**Computed change in volume per atom and distance to the site's neighbours for a set of point defects in crystals that contain tantalum**

Listed below are 10 point defects in crystals that contain tantalum with their change in volume per atom and distance to the site's neighbours. All values were computed with PET-MAD-S 1.6 using UPET.

<table>
<tr><th>crystal</th><th>crystal structure</th><th>defect</th><th>change in volume (%)</th><th>mean distance to neighbours (Å)</th></tr>
<tr><td>TaMo</td><td>CsCl type</td><td>Nb-doped, cell of 32 atoms</td><td>0.0</td><td>2.79</td></tr>
<tr><td>Ti3TaSi4</td><td>Pmmm</td><td>12.5% As</td><td>1.9</td><td>2.81</td></tr>
<tr><td>TaNb3C4</td><td>C2/m</td><td>12.5% H</td><td>−1.4</td><td>2.27</td></tr>
<tr><td>Hf2Ta3C5</td><td>R-3m</td><td>6.67% N</td><td>−0.2</td><td>2.31</td></tr>
<tr><td>Ta2W3C2N3</td><td>P3m1</td><td>11.1% H</td><td>−0.1</td><td>2.24</td></tr>
<tr><td>Ta2N</td><td>P-31m</td><td>16.7% O</td><td>0.4</td><td>2.18</td></tr>
<tr><td>Ta2Nb3N5</td><td>P-6m2</td><td>Hf-doped, cell of 40 atoms</td><td>0.6</td><td>2.26</td></tr>
<tr><td>ZrTaC2</td><td>R-3m</td><td>Nb-doped, cell of 28 atoms</td><td>0.0</td><td>2.27</td></tr>
<tr><td>Ta5VC6</td><td>P-3m1</td><td>20% W</td><td>−1.2</td><td>2.19</td></tr>
<tr><td>Ta4NbN5</td><td>Amm2</td><td>20% O</td><td>0.2</td><td>2.24</td></tr>
</table>

The data show no systematic dependence of change in volume per atom on distance to the site's neighbours. The distance to the site's neighbours ranges from 2.18 Å for Ta2N with 16.7% O to 2.81 Å for Ti3TaSi4 with 12.5% As.